This table holds elastic constant C12 and shear modulus of 15 crystals of space group Fm-3m, each computed with MACE-MPA-0+D3(BJ) using MACE 0.3.16.

```json
[
  {"crystal": "Cs2PtI6", "C12 (GPa)": 8.88, "shear modulus (GPa)": 6},
  {"crystal": "Cs2SnI6", "C12 (GPa)": 10.44, "shear modulus (GPa)": 5},
  {"crystal": "Ba2GdSbO6", "C12 (GPa)": 61.83, "shear modulus (GPa)": 74},
  {"crystal": "Ba2BiSbO6", "C12 (GPa)": 69.58, "shear modulus (GPa)": 59},
  {"crystal": "Sr2YFeO6", "C12 (GPa)": 75.84, "shear modulus (GPa)": 61},
  {"crystal": "Na2TaNbO6", "C12 (GPa)": 76.01, "shear modulus (GPa)": 101},
  {"crystal": "Sr2LuFeO6", "C12 (GPa)": 76.31, "shear modulus (GPa)": 68},
  {"crystal": "NaLiTa2O6", "C12 (GPa)": 77.14, "shear modulus (GPa)": 102},
  {"crystal": "Ba2TiPbO6", "C12 (GPa)": 83.51, "shear modulus (GPa)": 77},
  {"crystal": "Ba2ZrPdO6", "C12 (GPa)": 84.14, "shear modulus (GPa)": 72},
  {"crystal": "Sr2HfGeO6", "C12 (GPa)": 101.58, "shear modulus (GPa)": 106},
  {"crystal": "ZrTiPb2O6", "C12 (GPa)": 109.38, "shear modulus (GPa)": 20},
  {"crystal": "BaCaTi2O6", "C12 (GPa)": 115.55, "shear modulus (GPa)": 112},
  {"crystal": "SrTi2PbO6", "C12 (GPa)": 116.12, "shear modulus (GPa)": 103},
  {"crystal": "BaTi2PbO6", "C12 (GPa)": 119.97, "shear modulus (GPa)": 101}
]
```

In most cases a higher elastic constant C12 comes with a higher shear modulus. ZrTiPb2O6 and Na2TaNbO6 run against this: ZrTiPb2O6 has the higher elastic constant C12 (109.38 GPa against 76.01 GPa), yet its shear modulus is lower, 20 GPa against 101 GPa. Of the entries, 5 contain titanium. Their elastic constant C12 averages 108.91 GPa, that of the others 64.17 GPa.